Using r2SCAN in GPAW, we calculated the mean nearest-neighbour distance, band gap and density of 11 crystals of space group P3m1 that contain selenium, and the results are listed below. Unlike the other columns, the mean atomic mass comes straight from the formula rather than from the calculations.

```
crystal      mean nearest-neighbour distance (Å)  band gap (eV)  density (g/cm³)  mean atomic mass (u)
NaCu4SeS3                                   2.34           0.00            4.771                    50
ZnHg3Se2S2                                  2.53           0.00            7.048                   111
Mg2Hg4Se3S3                                 2.56           0.19            6.098                    99
ZnCdTeSe                                    2.60           0.38            5.588                    96
Cd4Hg2SeS5                                  2.56           0.39            5.758                    91
CdPbTeSe                                    2.82           0.95            6.009                   132
ZnPbTeSe                                    2.68           0.96            6.098                   120
ZnCd2TeSe2                                  2.58           1.05            5.577                    96
Cd4Se3S                                     2.61           1.12            5.353                    90
Zn3HgSe2S2                                  2.39           1.21            5.673                    77
Pb2TeSe                                     3.00           1.29            6.435                   155
```

There is a general tendency for the mean atomic mass to be higher in crystals whose mean nearest-neighbour distance is larger. Exceptions exist. For Cd4Se3S, the mean nearest-neighbour distance is 2.61 Å and the mean atomic mass 90 u, for ZnHg3Se2S2 they are 2.53 Å and 111 u, so the mean nearest-neighbour distance of Cd4Se3S is larger while its mean atomic mass is lower.